Calculated distance to the site's neighbours, gap between filled and empty levels and maximum atomic spin moment for point defects in crystals that contain gallium

The table lists 8 point defects in crystals that contain gallium together with their distance to the site's neighbours, gap between filled and empty levels and maximum atomic spin moment, as calculated with HSE06 in the unnamed plane-wave code.

```
crystal	crystal structure	defect	mean distance to neighbours (Å)	gap between filled and empty levels (eV)	max. spin moment of an atom (μB)
InGaZnO4	R3m	Fe-doped, cell of 49 atoms	1.96	2.8	4.08
YGaO3	Pnma	P-doped, cell of 40 atoms	2.44	2.0	0.42
Ga4GeO8	C2/m	P-doped, cell of 39 atoms	2.28	2.0	0.45
GaN	wurtzite	Pt-doped, cell of 36 atoms	2.10	1.7	1.25
Ga2S3	Cc	Sb-doped, cell of 40 atoms	2.60	1.1	0.34
GaP	zinc blende	6.25% Se	2.59	0.6	0.32
Ga7SbAs3P3	Imm2	Fe-doped, cell of 28 atoms	2.43	0.5	3.82
Mg2GaCuSe4	I-42m	I-doped, cell of 40 atoms	2.86	0.3	0.26
```

As a rough rule here, the larger the maximum atomic spin moment, the smaller the distance to the site's neighbours. Sb-doped Ga2S3 and GaP with 6.25% Se go against this. The maximum atomic spin moment of Sb-doped Ga2S3 is larger (0.34 μB versus 0.32 μB), but its distance to the site's neighbours, 2.60 Å, is larger than the 2.59 Å of GaP with 6.25% Se.